We calculated the formation energy, density of states near the Fermi level and mean nearest-neighbour distance of 10 crystals that contain zirconium with r2SCAN+D3(BJ) as implemented in the unnamed code, and the values are collected in the table.

| crystal | formation energy (eV/atom) | DOS within 0.2 eV of the Fermi level (states/eV per atom) | mean nearest-neighbour distance (Å) |
|---|---|---|---|
| ZrHfTe2Se2 (P2/m) | −1.280 | 0.081 | 2.743 |
| Zr3Te5Se (R3) | −1.143 | 0.172 | 2.804 |
| Zr3O2 (R-3c) | −2.344 | 0.189 | 2.248 |
| ZrAl3 (I4/mmm) | −0.539 | 0.249 | 2.814 |
| Zr3CN2 (P-3m1) | −1.745 | 0.285 | 2.289 |
| Zr2TiTe6 (C2/m) | −0.971 | 0.287 | 2.833 |
| ZrSe2 (fluorite) | −1.236 | 0.375 | 2.837 |
| Zr4AgAu (P4/mmm) | −0.284 | 0.488 | 2.986 |
| YZrCl2 (R3m) | −1.623 | 0.776 | 2.691 |
| LiZrTa (P6_3/mmc) | 0.386 | 1.380 | 2.735 |

When the crystals were compared pairwise, the one with the larger mean nearest-neighbour distance usually also had the higher formation energy. An exception was ZrSe2, whose mean nearest-neighbour distance of 2.837 Å exceeded the 2.735 Å of LiZrTa, while its formation energy of −1.236 eV/atom was lower than the 0.386 eV/atom of LiZrTa.